**Computed electron affinity and minimum direct gap of films that contain hydrogen**

For 7 films that contain hydrogen, the electron affinity and minimum direct gap given below were calculated with LDA using SIESTA. Each crystal structure had been relaxed with PBEsol beforehand.

```
crystal         crystal structure                              film  electron affinity (eV)  minimum direct gap (eV)
CsHF2(100)                 I4/mcm                             9.2 Å                     1.0                      6.5
NaBH4(001)               P4_2/nmc                            14.5 Å                     0.9                      5.9
NaLi2H3(10-10)              P-3m1                             7.9 Å                     1.2                      2.8
K2PtH4(100)                I4/mmm                            14.2 Å                     2.7                      2.4
Ge3H(111)                       –  10 Å, H-capped, H at the surface                     4.1                      0.5
AlH3(001)                    Pnnm                             8.6 Å                     3.8                      2.1
Mg3HF5(110)                     –            10 Å, H at the surface                     2.5                      4.7
```

Crystals with a larger minimum direct gap mostly have a smaller electron affinity. The tendency does not hold for CsHF2(100) and NaBH4(001). Although CsHF2(100) has the larger minimum direct gap, 6.5 eV compared with 5.9 eV, its electron affinity of 1.0 eV is larger than the 0.9 eV of NaBH4(001). CsHF2(100) has the largest minimum direct gap in the table, 6.5 eV, and Ge3H(111) the smallest, 0.5 eV.